These 6 crystals of space group Cm are listed with their band gap and effective electron mass, which we calculated with PBE in CP2K. Structure relaxation was done first, with PBEsol, and the values here build on those structures. The mean atomic mass is not a calculated result. It follows directly from the formula.

```
crystal     mean atomic mass (u)  band gap (eV)  electron mass (mₑ)
CaInTlN2                    77.5           0.31               0.070
CaGaTlN2                    68.4           0.57               0.122
Al2Ga2Se5S                  62.0           0.75               0.198
CaAlTlN2                    59.9           1.42               0.606
WMo2TeO12                   43.5           0.54               0.588
YSc4AlInN7                  36.3           0.68               0.371
```

As the effective electron mass goes up, the mean atomic mass mostly goes down. Take CaAlTlN2 and YSc4AlInN7: the effective electron mass is larger for CaAlTlN2 (0.606 mₑ against 0.371 mₑ), but the mean atomic mass is higher (59.9 u against 36.3 u).

With PBE, calculated band gaps tend to come out smaller than the measured values.